**Computed densities of crystals of two elements**

The densities of 10 crystals of two elements were determined by PBEsol+rVV10 calculations in VASP and are presented below. The mean atomic mass listed in the table is derived from the composition rather than from the calculations.

| crystal | density (g/cm³) | mean atomic mass (u) |
|---|---|---|
| MnSn2 (I4/mcm) | 8.70 | 97.45 |
| BeTe (zinc blende) | 5.15 | 68.31 |
| MoSe2 (P6_3/mmc) | 7.09 | 84.63 |
| ErBi (rock salt) | 10.22 | 188.12 |
| MgB2 (cubic Laves) | 2.90 | 15.31 |
| SnS (CsCl type) | 5.94 | 75.38 |
| GaF (zinc blende) | 3.50 | 44.36 |
| TaS2 (CdI2 type) | 7.34 | 81.69 |
| InPd (CsCl type) | 10.78 | 110.62 |
| TaSe2 (CdI2 type) | 8.97 | 112.96 |

Crystals with a higher density tend to have a higher mean atomic mass. A counterexample is given by TaS2 and MoSe2. With a density of 7.34 g/cm³, TaS2 exceeds MoSe2 (7.09 g/cm³) in this respect, but its mean atomic mass, 81.69 u, is lower than the 84.63 u found for MoSe2. That MoSe2 is less dense than TaS2 while having heavier atoms is explained entirely by its larger volume per atom, which is 19.8 Å³ for MoSe2 and 18.5 Å³ for TaS2. Of all entries, InPd shows the highest density, 10.78 g/cm³, whereas the density of MgB2, 2.90 g/cm³, is the lowest.